Listed below are 10 crystals of three elements together with their maximum zone-centre phonon frequency without LO shift and volume per atom, as calculated with EAM in LAMMPS.

| crystal | structure | max. phonon at Γ, no LO shift (cm⁻¹) | volume per atom (Å³) |
|---|---|---|---|
| TiTa2W3 | P2/m | 274.7 | 16.76 |
| Ti2TaCo6 | C222 | 315.4 | 13.22 |
| TiTaAg2 | P2/m | 223.7 | 17.68 |
| NiPdPt | P3m1 | 240.1 | 13.57 |
| Co3Ni3Pt | R3m | 308.6 | 11.55 |
| CoPd2Pt | P2/m | 247.6 | 13.84 |
| Fe2CoPd | Cmcm | 301.3 | 12.23 |
| Co5Ag6Au | P3m1 | 275.6 | 14.72 |
| Fe5Co3Ni2 | Cmmm | 297.1 | 11.37 |
| TaAl10W | P312 | 284.9 | 16.85 |

As a rule, crystals with a larger volume per atom tend to have a lower maximum zone-centre phonon frequency without LO shift, though the tendency is not strict. A counterexample is provided by TaAl10W and NiPdPt. With a volume per atom of 16.85 Å³, TaAl10W lies above NiPdPt at 13.57 Å³, but its maximum zone-centre phonon frequency without LO shift, at 284.9 cm⁻¹, is higher than the 240.1 cm⁻¹ found for NiPdPt.

Of the crystals in the table, TiTaAg2 has the largest volume per atom, at 17.68 Å³, and Fe5Co3Ni2 the smallest, at 11.37 Å³. If we separate out the 6 crystals that contain cobalt, their mean volume per atom comes to 12.82 Å³, while the rest average 16.21 Å³.